## Gap between filled and empty levels, distance to the site's neighbours and maximum atomic spin moment across phosphorus-doped crystals

Below are gap between filled and empty levels, distance to the site's neighbours and maximum atomic spin moment of 7 phosphorus-doped crystals. All values come from r2SCAN calculations in VASP 6.6.1.

| crystal | crystal structure | defect | gap between filled and empty levels (eV) | mean distance to neighbours (Å) | max. spin moment of an atom (μB) |
|---|---|---|---|---|---|
| C | – | P-doped, sheet, cell of 32 atoms | 0.6 | 1.7462 | 0.12 |
| TiSiC2 | P3m1 | P-doped, cell of 48 atoms | 0.4 | 2.3011 | 0.17 |
| SrS2 | I4/mcm | P-doped, cell of 24 atoms | 0.1 | 2.1010 | 0.26 |
| Mg2SeS | P-4m2 | P-doped, cell of 32 atoms | 0.0 | 2.5267 | 0.30 |
| HfGeO4 | I4_1/a | P-doped, cell of 24 atoms | 1.1 | 2.1942 | 0.30 |
| ScZnGaO4 | R3m | P-doped, cell of 28 atoms | 0.0 | 2.4607 | 0.35 |
| In2CdSe4 | P-42m | P-doped, cell of 28 atoms | 1.0 | 2.5360 | 0.36 |

The largest maximum atomic spin moment is found for P-doped In2CdSe4 and the smallest maximum atomic spin moment for P-doped C, at 0.36 μB and 0.12 μB. The maximum atomic spin moment and the distance to the site's neighbours largely follow each other: a larger maximum atomic spin moment usually comes with a larger distance to the site's neighbours. An exception: the maximum atomic spin moment of P-doped SrS2 is larger than that of P-doped TiSiC2 (0.26 μB against 0.17 μB), whereas its distance to the site's neighbours is smaller (2.1010 Å against 2.3011 Å).